Calculations with LDA in VASP gave the effective electron mass, band gap and effective hole mass of 9 crystals that contain oxygen, which the table reports. Structural relaxation was done in advance, with HSE06. The mean atomic mass requires no calculation. It is fixed by the formula.

| crystal | mean atomic mass (u) | electron mass (mₑ) | band gap (eV) | hole mass (mₑ) |
|---|---|---|---|---|
| RbNbO3 (R3m) | 45.3 | 1.329 | 2.8 | 1.74 |
| YBiSeO2 (Cmcm) | 81.8 | 0.527 | 1.3 | 0.58 |
| YBi3Se2O4 (Amm2) | 93.8 | 0.350 | 1.3 | 0.48 |
| Y3BiSe2O4 (Amm2) | 69.8 | 0.929 | 1.6 | 0.64 |
| Au2MoO4 (spinel) | 79.1 | 1.359 | 0.4 | 2.53 |
| LaLuGa2O6 (R32) | 54.9 | 0.432 | 3.7 | 1.70 |
| LaGaO3 (R-3c) | 51.3 | 0.495 | 3.6 | 1.29 |
| Ba2Sn3O8 (C2/m) | 58.4 | 0.356 | 2.2 | 2.17 |
| LuGaO3 (R-3c) | 58.5 | 0.380 | 3.8 | 1.41 |

- LuGaO3 shows the largest band gap in the table, 3.8 eV. The smallest band gap, 0.4 eV, belongs to Au2MoO4.
- Ordering the crystals by mean atomic mass shows that the band gap is generally smaller where the mean atomic mass is higher.
- The tendency does not hold for LuGaO3 compared with RbNbO3. Although the mean atomic mass of LuGaO3 is higher, at 58.5 u against 45.3 u, its band gap of 3.8 eV is larger than the 2.8 eV of RbNbO3.
- The mean band gap is 3.7 eV among the 3 crystals that contain gallium and 1.6 eV among the others.
- For Ba2Sn3O8 and LuGaO3, the mean atomic mass nearly coincides (58.4 u, 58.5 u), while the band gap separates them (2.2 eV, 3.8 eV).